For 8 films that contain lead we have calculated the electron affinity, surface energy and band gap with r2SCAN, and the runs were done in VASP 6.6.1. The results are tabulated below.

```
crystal           crystal structure    film  electron affinity (eV)  surface energy (J/m²)  band gap (eV)
PbS(001)                  rock salt   6.0 Å                    2.54                  0.139          2.116
SnPb2Se3(11-20)               P-3m1   4.3 Å                    3.24                  0.193          1.531
CdPbTeS(11-20)                  R3m   6.3 Å                    3.06                  0.212          2.185
Pb5Se2S3(11-20)                R-3m   8.5 Å                    3.24                  0.293          1.514
Pb3TeSe2(001)                  Immm  13.2 Å                    3.58                  0.337          1.208
MgSnPbSe3(11-20)               P3m1   6.2 Å                    4.03                  0.470          0.643
SnPbO3(110)                    Cmcm   9.3 Å                    3.47                  0.913          2.094
LiGaPb2O6(10-10)              P-31m  18.7 Å                    6.24                  1.242          0.347
```

Band gap runs from 0.347 eV for LiGaPb2O6(10-10) up to 2.185 eV for CdPbTeS(11-20). Electron affinity and band gap broadly run against each other here: a larger electron affinity usually comes with a smaller band gap. SnPbO3(110) goes against this: its electron affinity is larger than that of Pb5Se2S3(11-20) (3.47 eV against 3.24 eV), yet its band gap is larger (2.094 eV against 1.514 eV). Splitting the table, the 3 crystals that contain sulfur average 1.938 eV in band gap, and the rest average 1.165 eV.